# Band gap and lattice parameter a for crystals of space group Pm that contain sulfur

Calculated values of band gap and lattice parameter a follow for 8 crystals of space group Pm that contain sulfur. Method: AM05. Program: SIESTA. Mean atomic mass is not a calculated result. It follows from the formula.

```
crystal      mean atomic mass (u)  band gap (eV)   a (Å)
ZnHg3TeSe2S                123.09           0.00  7.4427
Rb2Se2SN2O3                 43.69           1.07  5.6984
Rb2S3N2O3                   34.31           1.12  5.5325
MgZn3Te2SeS                 73.33           1.13  6.9040
Mg3ZnTe2SeS                 63.07           1.40  7.0347
ZnCd3S4                     66.36           1.45  6.6305
ZnBe3SO3                    21.56           1.74  4.8528
Mg4Te2SeS                   57.93           2.20  7.0446
```

As a rule, though with exceptions, a crystal with a larger lattice parameter a here also has a higher mean atomic mass. Mg4Te2SeS goes against this. Its lattice parameter a is larger than that of MgZn3Te2SeS (7.0446 Å against 6.9040 Å), yet its mean atomic mass is lower (57.93 u against 73.33 u). The lattice parameter a ranges from 4.8528 Å for ZnBe3SO3 to 7.4427 Å for ZnHg3TeSe2S.